## Substitution energy and maximum gap near the Fermi level of arsenic-doped crystals

I calculated the substitution energy and maximum gap near the Fermi level of 13 arsenic-doped crystals with r2SCAN+rVV10, running the unnamed code, and set out the values in the table below.

| crystal | crystal structure | defect | substitution energy (eV) | max. gap near the Fermi level (eV) |
|---|---|---|---|---|
| ScInTe3 | Cmc2_1 | As-doped, cell of 30 atoms | 1.4 | 0.54 |
| PbTiO3 | P4mm | As-doped, cell of 40 atoms | 7.5 | 0.97 |
| ZnAl2O4 | spinel | As-doped, cell of 56 atoms | 7.5 | 3.10 |
| ZnAlNO | Pmc2_1 | As-doped, cell of 32 atoms | 7.6 | 0.81 |
| WMoS4 | P-6m2 | As-doped, cell of 24 atoms | 2.2 | 0.43 |
| LaAlO3 | R-3c | As-doped, cell of 40 atoms | 8.1 | 2.74 |
| Si2Ge | P3m1 | As-doped, cell of 54 atoms | 0.5 | 0.60 |
| MnCN2 | R-3m | As-doped, cell of 32 atoms | 3.5 | 1.36 |
| WMoTeSe3 | Cm | As-doped, cell of 24 atoms | 1.5 | 0.65 |
| Si9Sn | R3m | As-doped, cell of 40 atoms | -0.2 | 0.45 |
| CdGeP2 | I-42d | As-doped, cell of 32 atoms | 1.5 | 0.73 |
| GaCuSe2 | I-42d | As-doped, cell of 32 atoms | 2.5 | 0.64 |
| ZnCd3SeS3 | Pmm2 | As-doped, cell of 32 atoms | 2.7 | 1.26 |

No crystal in the table exceeds As-doped ZnAl2O4 in maximum gap near the Fermi level (3.10 eV), and none falls below As-doped WMoS4 (0.43 eV). There is a tendency, though not a strict one, for the substitution energy to increase with the maximum gap near the Fermi level. I note an exception in As-doped Si2Ge and As-doped WMoS4. Although As-doped Si2Ge has a larger maximum gap near the Fermi level (0.60 eV) than As-doped WMoS4 (0.43 eV), its substitution energy of 0.5 eV is lower than the 2.2 eV found for As-doped WMoS4. Among the crystals that contain aluminium, of which there are 3, the maximum gap near the Fermi level averages 2.22 eV, while among the rest it averages 0.76 eV.

All defect energies refer to neutral defects, with atoms exchanged with the pure elements.